Calculated formation energy, volume per atom and maximum atomic spin moment of crystals that contain potassium

Listed are 8 crystals that contain potassium with their formation energy, volume per atom and maximum atomic spin moment, each calculated with PBE+U in VASP 6.6.1.

```json
[
  {"crystal": "K6Na8Mn2O9", "structure": "P-3", "formation energy (eV/atom)": -1.47, "volume per atom (Å³)": 17.6, "max. spin moment of an atom (μB)": 4.52},
  {"crystal": "K2Ni3Si5O14", "structure": "P-1", "formation energy (eV/atom)": -2.59, "volume per atom (Å³)": 12.1, "max. spin moment of an atom (μB)": 1.78},
  {"crystal": "KCaVO4", "structure": "Cmcm", "formation energy (eV/atom)": -2.78, "volume per atom (Å³)": 15.8, "max. spin moment of an atom (μB)": 0.00},
  {"crystal": "KMgCrF6", "structure": "Imma", "formation energy (eV/atom)": -3.36, "volume per atom (Å³)": 15.4, "max. spin moment of an atom (μB)": 2.91},
  {"crystal": "Rb2KNiF6", "structure": "P-1", "formation energy (eV/atom)": -2.66, "volume per atom (Å³)": 17.8, "max. spin moment of an atom (μB)": 2.33},
  {"crystal": "KCoP2O7", "structure": "P-1", "formation energy (eV/atom)": -2.34, "volume per atom (Å³)": 13.4, "max. spin moment of an atom (μB)": 3.09},
  {"crystal": "K2Mn9O19", "structure": "C2/m", "formation energy (eV/atom)": -1.63, "volume per atom (Å³)": 11.9, "max. spin moment of an atom (μB)": 3.49},
  {"crystal": "K2V5O10", "structure": "P1", "formation energy (eV/atom)": -2.45, "volume per atom (Å³)": 14.8, "max. spin moment of an atom (μB)": 1.83}
]
```

The maximum atomic spin moment and the formation energy tend to increase together across the table. An exception is KMgCrF6: its maximum atomic spin moment is larger than that of K2Ni3Si5O14 (2.91 μB against 1.78 μB), yet its formation energy is lower (−3.36 eV/atom against −2.59 eV/atom). The formation energy ranges from −3.36 eV/atom for KMgCrF6 to −1.47 eV/atom for K6Na8Mn2O9.